## Computed values of work function, net spin moment per atom, surface energy and density of states near the Fermi level for films that contain nickel

Listed in the table are the work function, net spin moment per atom, surface energy and density of states near the Fermi level of 9 films that contain nickel, computed with PBE using the Quantum ESPRESSO 7.5 code.

```json
[
  {"crystal": "Fe2Co2Ni(001)", "crystal structure": "C2/m", "film": "16.4 Å", "work function (eV)": 4.116, "net moment per atom (μB)": 1.9, "surface energy (J/m²)": 2.536, "DOS within 0.2 eV of the Fermi level (states/eV per atom)": 1.04},
  {"crystal": "CoNiRu(11-20)", "crystal structure": "P3m1", "film": "5.2 Å", "work function (eV)": 4.451, "net moment per atom (μB)": 0.8, "surface energy (J/m²)": 2.402, "DOS within 0.2 eV of the Fermi level (states/eV per atom)": 1.68},
  {"crystal": "Fe2CoNi(010)", "crystal structure": "Cm", "film": "7.5 Å", "work function (eV)": 4.157, "net moment per atom (μB)": 2.0, "surface energy (J/m²)": 2.326, "DOS within 0.2 eV of the Fermi level (states/eV per atom)": 0.98},
  {"crystal": "Fe3Co2Ni(010)", "crystal structure": "Cmmm", "film": "11.7 Å", "work function (eV)": 4.704, "net moment per atom (μB)": 2.1, "surface energy (J/m²)": 2.302, "DOS within 0.2 eV of the Fermi level (states/eV per atom)": 0.96},
  {"crystal": "FeNi(101)", "crystal structure": "P4/mmm", "film": "8.2 Å", "work function (eV)": 4.883, "net moment per atom (μB)": 1.7, "surface energy (J/m²)": 2.153, "DOS within 0.2 eV of the Fermi level (states/eV per atom)": 0.91},
  {"crystal": "FeNi2Pt(11-20)", "crystal structure": "P-6m2", "film": "3.9 Å", "work function (eV)": 4.724, "net moment per atom (μB)": 1.2, "surface energy (J/m²)": 2.014, "DOS within 0.2 eV of the Fermi level (states/eV per atom)": 1.12},
  {"crystal": "NiPt(11-20)", "crystal structure": "WC type", "film": "6.8 Å", "work function (eV)": 4.911, "net moment per atom (μB)": 0.6, "surface energy (J/m²)": 1.865, "DOS within 0.2 eV of the Fermi level (states/eV per atom)": 1.55},
  {"crystal": "NiPd(10-10)", "crystal structure": "R-3m", "film": "3.9 Å", "work function (eV)": 4.851, "net moment per atom (μB)": 0.6, "surface energy (J/m²)": 1.689, "DOS within 0.2 eV of the Fermi level (states/eV per atom)": 1.79},
  {"crystal": "BaCoNiAs2(100)", "crystal structure": "I-4m2", "film": "6.1 Å", "work function (eV)": 3.448, "net moment per atom (μB)": 0.0, "surface energy (J/m²)": 0.786, "DOS within 0.2 eV of the Fermi level (states/eV per atom)": 0.55}
]
```

At one end of the range is Fe3Co2Ni(010), whose net spin moment per atom is largest in the table at 2.1 μB, and at the other end is BaCoNiAs2(100), whose net spin moment per atom is smallest, at 0.0 μB. As a rule, though not without exceptions, the crystals whose surface energy is higher also have a larger net spin moment per atom. Look at Fe2Co2Ni(001) and Fe3Co2Ni(010) to see that the rule is not strict: Fe2Co2Ni(001) has a higher surface energy (2.536 J/m² against 2.302 J/m²), but a smaller net spin moment per atom (1.9 μB against 2.1 μB). The 5 crystals that contain iron have a mean net spin moment per atom of 1.8 μB, while the rest average 0.5 μB.